This table gives calculated values, not measured ones: the elastic constant C11 and lattice parameter a of 9 crystals with the spinel structure, obtained with PBE in SIESTA.

| crystal | C11 (GPa) | a (Å) |
|---|---|---|
| Mg2SiO4 | 301.54 | 8.18 |
| Li2MoO4 | 100.36 | 8.54 |
| MgRh2O4 | 211.77 | 8.66 |
| Mg2SnO4 | 184.42 | 8.74 |
| MgIr2O4 | 219.80 | 8.75 |
| Sc2CdO4 | 189.03 | 9.09 |
| Rb2MoO4 | 70.94 | 10.45 |
| Al2CdSe4 | 79.18 | 10.99 |
| HgAl2Se4 | 77.52 | 11.00 |

The elastic constant C11 ranges from 70.94 GPa for Rb2MoO4 to 301.54 GPa for Mg2SiO4. Crystals with a larger lattice parameter a mostly have a lower elastic constant C11. MgIr2O4 departs from this tendency: its lattice parameter a is larger than that of Li2MoO4 (8.75 Å against 8.54 Å), yet its elastic constant C11 is higher (219.80 GPa against 100.36 GPa). Averaged over the 4 crystals that contain magnesium, the elastic constant C11 is 229.38 GPa, compared with 103.41 GPa for the rest.